Below are 10 point defects in crystals that contain platinum. We calculated their maximum shift of a host atom and density of states near the Fermi level with PBEsol, using VASP.

| crystal | crystal structure | defect | max. shift of a host atom (Å) | DOS within 0.4 eV of the Fermi level (states/eV per atom) |
|---|---|---|---|---|
| Pt4SiGe3 | Pm | Pt vacancy (site 3 of 4), cell of 31 atoms | 0.23 | 0.3 |
| NiPtSi2 | P4mm | Si vacancy (next to 2 Ni, 4 Pt and 4 Si), cell of 31 atoms | 0.19 | 0.2 |
| AlPt | CsCl type | Al-on-Pt antisite, cell of 32 atoms | 0.19 | 0.3 |
| PtSb2 | Pa-3 | Sb-on-Pt antisite, cell of 24 atoms | 0.18 | 0.3 |
| In7Pt3 | Im-3m | Pt interstitial, cell of 41 atoms | 0.10 | 0.3 |
| PtIr | R-3m | Pt vacancy, cell of 31 atoms | 0.10 | 1.3 |
| Cr3Pt | Pm-3n | Cr-on-Pt antisite, cell of 32 atoms | 0.08 | 1.3 |
| PtRh | R-3m | H interstitial, cell of 33 atoms | 0.06 | 1.5 |
| PtMo | WC type | Pt-on-Mo antisite, −1% biaxial strain in the (0001) plane, cell of 36 atoms | 0.04 | 0.8 |
| AlPtMo6 | Pm-3 | Pt-on-Al antisite, cell of 32 atoms | 0.02 | 0.7 |

As a rule, a larger maximum shift of a host atom comes with a lower density of states near the Fermi level. There may be exceptions. The trend is not strict. For the Pt vacancy in PtIr the maximum shift of a host atom is 0.10 Å, for the Pt-on-Al antisite in AlPtMo6 it is 0.02 Å. So the Pt vacancy in PtIr has the larger maximum shift of a host atom. But the density of states near the Fermi level of the Pt vacancy in PtIr (1.3 states/eV per atom) is higher than that of the Pt-on-Al antisite in AlPtMo6 (0.7 states/eV per atom). The maximum shift of a host atom spans from 0.02 Å for the Pt-on-Al antisite in AlPtMo6 to 0.23 Å for the Pt vacancy in Pt4SiGe3.